### How crystals of two elements compare in effective hole mass and minimum optical phonon frequency

The effective hole mass and minimum optical phonon frequency shown for these 7 crystals of two elements are calculated values, obtained with LDA in VASP.

| crystal | structure | hole mass (mₑ) | min. optical phonon at Γ (cm⁻¹) |
|---|---|---|---|
| Ge3N4 | P6_3/m | 5.28 | 107.0 |
| Ta2O5 | Cmmm | 2.09 | 23.8 |
| AlP | wurtzite | 0.45 | 99.8 |
| ZnO | wurtzite | 0.44 | 94.6 |
| Si11Ge | C2 | 0.21 | 117.7 |
| Si9Ge | R3m | 0.21 | 69.6 |
| GaAs | wurtzite | 0.09 | 56.7 |

No other crystal in the table reaches the minimum optical phonon frequency of Si11Ge, 117.7 cm⁻¹, and none falls below that of Ta2O5, 23.8 cm⁻¹. As far as this table goes, effective hole mass and minimum optical phonon frequency appear unrelated.